Calculated density of states near the Fermi level, degree of spin polarisation near the Fermi level and net spin moment per atom for crystals of four elements

The table lists density of states near the Fermi level, degree of spin polarisation near the Fermi level and net spin moment per atom for 6 crystals of four elements. All values were calculated with LDA in the unnamed plane-wave code. Before these calculations, all structures had been relaxed with r2SCAN.

| crystal | structure | DOS within 0.2 eV of the Fermi level (states/eV per atom) | degree of spin polarisation (%) | net moment per atom (μB) |
|---|---|---|---|---|
| Ba2TiRuO6 | P4/mmm | 0.4 | 4.24 | 0.021 |
| Ba2NbRuO6 | P4/mmm | 0.4 | 4.69 | 0.043 |
| Ba2ZrRuO6 | P4/mmm | 0.5 | 5.09 | 0.060 |
| Ba2HfRuO6 | P4/mmm | 0.5 | 5.36 | 0.055 |
| FeNi4Pd2Pt | P4mm | 1.3 | 49.81 | 0.787 |
| CoNi4Pd2Pt | P4mm | 1.5 | 59.39 | 0.673 |

The table shows a tendency: a larger net spin moment per atom goes mostly with a higher density of states near the Fermi level. Against the trend, FeNi4Pd2Pt has a larger net spin moment per atom than CoNi4Pd2Pt, 0.787 μB against 0.673 μB, and a density of states near the Fermi level that is lower, 1.3 states/eV per atom against 1.5 states/eV per atom. Only one element changes in the series Ba2TiRuO6 0.021 μB, Ba2ZrRuO6 0.060 μB, Ba2HfRuO6 0.055 μB. The net spin moment per atom does not move in one direction down the group. Of all entries, FeNi4Pd2Pt shows the largest net spin moment per atom (0.787 μB) and Ba2TiRuO6 the smallest (0.021 μB).